# Crystals of three elements: minimum optical phonon frequency, bulk modulus and Young's modulus

We calculated the minimum optical phonon frequency, bulk modulus and Young's modulus of 8 crystals of three elements. The method was SevenNet-0, and the program was SevenNet. The mean atomic mass is not a calculated result. It follows directly from the chemical formula.

\begin{tabular}{lrrrrr}
\hline
crystal & structure & mean atomic mass (u) & min. optical phonon at Γ (cm⁻¹) & bulk modulus (GPa) & Young's modulus (GPa) \\
\hline
Zr2CO & R-3m & 52.6 & 146.91 & 196.51 & 214.02 \\
ErVC2 & R-3m & 60.6 & 96.17 & 193.63 & 221.43 \\
ZrWC & P3m1 & 95.7 & 127.74 & 244.01 & 184.43 \\
WSiC2 & Pmc2\_1 & 59.0 & 89.05 & 212.56 & 194.09 \\
YSc2N3 & C2/m & 36.8 & 132.55 & 192.85 & 261.11 \\
Ca2ClF3 & R3m & 28.8 & 93.55 & 48.76 & 58.99 \\
Al8Cu3Ir & C2 & 49.9 & 48.90 & 94.91 & 17.53 \\
TiTaW2 & Heusler & 149.1 & 37.69 & 212.18 & 106.67 \\
\hline
\end{tabular}

The minimum optical phonon frequency of Zr2CO is the highest in this set, at 146.91 cm⁻¹. At the other end, TiTaW2 has a minimum optical phonon frequency of 37.69 cm⁻¹. In this table, Young's modulus and minimum optical phonon frequency mostly rise together. A few crystals may depart from this. Compare ErVC2 with Zr2CO. The Young's modulus is 221.43 GPa for ErVC2 and 214.02 GPa for Zr2CO. The minimum optical phonon frequency, however, is 96.17 cm⁻¹ for ErVC2 and 146.91 cm⁻¹ for Zr2CO, so that of ErVC2 is lower. Averaged over the 4 crystals that contain carbon, the minimum optical phonon frequency is 114.97 cm⁻¹. Averaged over the rest, it is 78.17 cm⁻¹.